# Computed mean nearest-neighbour distance and surface energy of films that contain vanadium

This memo covers 13 films that contain vanadium. For each one the table gives mean nearest-neighbour distance and surface energy, as calculated with PET-OMat-S in UPET.

```
crystal         crystal structure    film  mean nearest-neighbour distance (Å)  surface energy (J/m²)
VWO4(100)                    Cmmm  13.3 Å                                1.936                    1.7
VSi2(0001)                 P6_222   8.5 Å                                2.466                    2.0
VSiC2(11-20)                  R3m   6.2 Å                                1.848                    2.1
V2AlFe3(101)               P4/mmm  10.8 Å                                2.398                    2.8
NbVN2(11-20)                 P3m1   6.2 Å                                1.905                    1.3
VSb2(101)                  I4/mcm   6.3 Å                                2.688                    0.7
VAl3(100)                  I4/mmm   3.7 Å                                2.618                    1.8
Ti2VCN2(010)                 Immm   6.2 Å                                2.055                    1.2
Ta2VC3(110)                I4/mmm   8.7 Å                                2.094                    1.1
TiVC2(10-10)                 R-3m   3.5 Å                                1.989                    2.8
VW2Si6(010)                  Immm  15.6 Å                                2.553                    2.3
TaVN(100)                  P4/nmm   7.7 Å                                2.065                    2.8
ZrHfVN3(11-20)               P3m1   6.3 Å                                2.048                    2.2
```

The largest mean nearest-neighbour distance in the table belongs to VSb2(101), at 2.688 Å, and the smallest to VSiC2(11-20), at 1.848 Å. Knowing the mean nearest-neighbour distance of a crystal here tells you little about its surface energy. Close mean nearest-neighbour distance values do not guarantee close surface energy values. Ti2VCN2(010) and ZrHfVN3(11-20) sit at 2.055 Å and 2.048 Å for mean nearest-neighbour distance, but at 1.2 J/m² and 2.2 J/m² for surface energy.